Crystals of three elements: Young's modulus, minimum optical phonon frequency and Poisson's ratio

This section collects Young's modulus, minimum optical phonon frequency and Poisson's ratio for 13 crystals of three elements. All values are my own PET-OMat-S results from UPET.

| crystal | structure | Young's modulus (GPa) | min. optical phonon at Γ (cm⁻¹) | Poisson's ratio |
|---|---|---|---|---|
| ZnCd7Te8 | P3m1 | 35 | 15 | 0.3286 |
| YPbBi2 | P4/mmm | 36 | 46 | 0.3748 |
| CuRhAs | P-62m | 43 | 81 | 0.4511 |
| SrTiGa4 | P6/mmm | 81 | -102 | 0.2641 |
| Mg3CdO4 | Cm | 101 | 77 | 0.3408 |
| FeCo2Pd2 | C2/m | 153 | 111 | 0.3441 |
| Ta3NbMo4 | P4/mmm | 161 | 102 | 0.3781 |
| TaNbP2 | P4/mmm | 193 | -158 | 0.3179 |
| InB5P6 | Cm | 208 | 61 | 0.2156 |
| V3Fe3Co2 | P-4m2 | 211 | 147 | 0.3176 |
| TaNbAs2 | Imm2 | 230 | 131 | 0.2720 |
| Ru4Si3Ge | Pm | 252 | 119 | 0.2975 |
| TiNbC2 | P4/mmm | 428 | 250 | 0.2342 |

The minimum optical phonon frequency is highest for TiNbC2 and lowest for TaNbP2. As a rule, a higher Young's modulus goes with a higher minimum optical phonon frequency in this table, with some exceptions. The tendency does not hold for TaNbP2 and CuRhAs. Although TaNbP2 has the higher Young's modulus, 193 GPa compared with 43 GPa, its minimum optical phonon frequency of -158 cm⁻¹ is lower than the 81 cm⁻¹ of CuRhAs. Where the table gives a negative phonon frequency, the frequency is imaginary. In that case I regard the structure as unstable in this form.